## Calculated defect formation energy, density of states near the Fermi level, outward shift of the neighbours and maximum shift of a host atom for point defects in crystals that contain cadmium

Here we compare 11 point defects in crystals that contain cadmium. We calculate their defect formation energy, density of states near the Fermi level, outward shift of the neighbours and maximum shift of a host atom with PBEsol, using VASP.

```
crystal	crystal structure	defect	defect formation energy (eV)	DOS within 0.4 eV of the Fermi level (states/eV per atom)	mean outward shift of neighbours (Å)	max. shift of a host atom (Å)
Li3Cd	Fm-3m	Li-on-Cd antisite, cell of 32 atoms	0.024	0.44	0.04	0.079
In2CdSnO4	Pmm2	In-on-Sn antisite, cell of 32 atoms	0.066	0.20	0.05	0.061
Na2CdPb	F-43m	Pb-on-Cd antisite, cell of 32 atoms	0.345	0.26	0.09	0.127
Al8CdCu3	Cmmm	Cd-on-Al antisite (next to 5 Al, 2 Cd and 2 Cu), cell of 24 atoms	0.423	0.28	0.04	0.144
CdSnSb2	P3m1	Sb-on-Sn antisite, cell of 36 atoms	0.660	0.31	0.06	0.103
Cd2AsBr	P3m1	As-on-Cd antisite (4-fold site), cell of 36 atoms	0.741	0.16	-0.03	0.385
Li2CdAu	Heusler	Cd-on-Au antisite, cell of 32 atoms	0.783	0.29	0.06	0.057
CdPt3	Cu3Au type	Pt vacancy, cell of 31 atoms	1.255	0.81	-0.04	0.156
CdPbTe2	R-3m	Te-on-Pb antisite, cell of 28 atoms	1.349	0.28	-0.05	0.055
CdNi3O4	Pm-3m	Cd vacancy, cell of 31 atoms	1.479	0.94	-0.07	0.129
BaCd2Sb2	P-3m1	Sb vacancy, cell of 29 atoms	2.054	0.14	-0.29	0.639
```

The outward shift of the neighbours ranges from -0.29 Å for the Sb vacancy in BaCd2Sb2 to 0.09 Å for the Pb-on-Cd antisite in Na2CdPb. Crystals with a larger outward shift of the neighbours mostly have a lower defect formation energy. The tendency fails for the Sb-on-Sn antisite in CdSnSb2 against the Li-on-Cd antisite in Li3Cd: the outward shift of the neighbours of the Sb-on-Sn antisite in CdSnSb2 is larger (0.06 Å versus 0.04 Å), and still its defect formation energy is higher (0.660 eV versus 0.024 eV). These are neutral defects. Their energies use the pure elements as the reservoir for exchanged atoms.